### Results for crystals of space group P3m1: mean nearest-neighbour distances

Listed are 18 crystals of space group P3m1 with their mean nearest-neighbour distances, as calculated by MACE-MPA-0 in MACE. The mean atomic mass follows directly from the formula of each crystal and is not a calculated result.

```
crystal,mean nearest-neighbour distance (Å),mean atomic mass (u)
Ti3VAl2C2,2.2584,34.1
HfSiGe2,2.4661,88.0
MgZn4SnO6,2.0233,41.7
CaGaSiH,2.0837,34.7
AlGaTlP3,2.4109,65.7
Al3In3B2N8,1.8247,34.9
In2AsN,2.3130,79.6
AlInCO,2.0224,42.5
Zr3HfNb2N6,2.2554,60.2
MnCoNi,2.4362,57.5
Ge3Sn5C4,2.1651,71.6
CoRu,2.5345,80.0
Si2Pb,2.5003,87.8
Sc3In3B2N8,1.9184,38.3
Gd3Sc4InO12,2.2137,47.9
W3MoB8,1.9419,61.2
Cu4SiGeO8,1.8263,34.5
Mg8Hg4Te7Se4S,2.6942,93.2
```

A general tendency is seen: as the mean nearest-neighbour distance becomes larger, the mean atomic mass mostly becomes higher too. The tendency does not hold for Ti3VAl2C2 compared with W3MoB8. With mean nearest-neighbour distance values of 2.2584 Å and 1.9419 Å, their mean atomic masses are 34.1 u and 61.2 u, so the mean atomic mass of Ti3VAl2C2 is lower. At the ends of the range of the mean nearest-neighbour distance stand Mg8Hg4Te7Se4S (2.6942 Å) and Al3In3B2N8 (1.8247 Å). For Ti3VAl2C2 (2.2584 Å) and Zr3HfNb2N6 (2.2554 Å), the mean nearest-neighbour distance is nearly the same, whereas the mean atomic mass is 34.1 u for the former and 60.2 u for the latter.